**Indium-doped crystals that contain selenium: substitution energy, distance to the site's neighbours, maximum gap near the Fermi level and change in volume per atom**

Using VASP 6.6.1 with PBE+D3(BJ), substitution energy, distance to the site's neighbours, maximum gap near the Fermi level and change in volume per atom were computed for 7 indium-doped crystals that contain selenium, and these values make up the table below.

| crystal | crystal structure | defect | substitution energy (eV) | mean distance to neighbours (Å) | max. gap near the Fermi level (eV) | change in volume (%) |
|---|---|---|---|---|---|---|
| HfSn3SeS7 | Pm | In-doped, cell of 24 atoms | 0.48 | 2.6522 | 0.329 | -0.59 |
| Mo4SeS7 | P3m1 | In-doped, cell of 48 atoms | 5.34 | 2.6127 | 0.416 | 1.23 |
| W2SeS3 | P3m1 | In-doped, cell of 24 atoms | 5.02 | 2.5516 | 0.428 | 3.51 |
| W2Mo2Se3S5 | Cm | In-doped, cell of 24 atoms | 5.11 | 2.5738 | 0.406 | 3.62 |
| HfSe2 | CdI2 type | In-doped, −1.5% biaxial strain in the (0001) plane, cell of 27 atoms | 3.59 | 2.7464 | 0.252 | 0.35 |
| ZrSn2Se5S | P3m1 | In-doped, cell of 36 atoms | 0.48 | 2.7443 | 0.341 | -0.23 |
| MoSe2 | P6_3/mmc | In-doped, cell of 24 atoms | 4.55 | 2.6900 | 0.404 | 2.90 |

If the rows are compared pairwise, the one with the larger maximum gap near the Fermi level usually has the smaller distance to the site's neighbours. Compare In-doped Mo4SeS7 with In-doped W2Mo2Se3S5. With 0.416 eV against 0.406 eV, In-doped Mo4SeS7 has the larger maximum gap near the Fermi level, and still its distance to the site's neighbours is larger: 2.6127 Å against 2.5738 Å. Averaged over the 3 crystals that contain molybdenum, the maximum gap near the Fermi level comes to 0.409 eV, compared with 0.338 eV for the rest.